## Calculated mean nearest-neighbour distance and density for crystals of two elements

Using CP2K 2026.2 at the PBEsol level, we calculated the mean nearest-neighbour distance and density of 11 crystals of two elements. The values are listed below. Note the mean atomic mass column: it comes straight from the formula rather than from the calculations.

```
crystal   structure  mean atomic mass (u)  mean nearest-neighbour distance (Å)  density (g/cm³)
Pt3Ir         P-6m2                   194                               2.7382             21.6
PtRu3    Cu3Au type                   125                               2.6900             15.0
RuTe2          Pa-3                   119                               2.6710              8.8
In3Co      P4_2/mnm                   101                               2.5947              8.3
YSi2         P6/mmm                    48                               2.5918              4.3
TiSn       P6_3/mmc                    83                               2.5827              5.4
V3Ir          Pm-3n                    86                               2.4372             10.8
RuSi          P2_13                    65                               2.3900              8.2
CoAs           Pnma                    67                               2.2918              8.5
WS3          P4/nmm                    70                               2.2147              4.0
SnO2           Fddd                    50                               1.9499              3.5
```

Of the crystals in the table, Pt3Ir has the largest mean nearest-neighbour distance (2.7382 Å) and SnO2 the smallest mean nearest-neighbour distance (1.9499 Å). On the whole, the mean nearest-neighbour distance is larger where the mean atomic mass is higher. Compare WS3 with YSi2: WS3 has the higher mean atomic mass (70 u against 48 u) but the smaller mean nearest-neighbour distance (2.2147 Å against 2.5918 Å).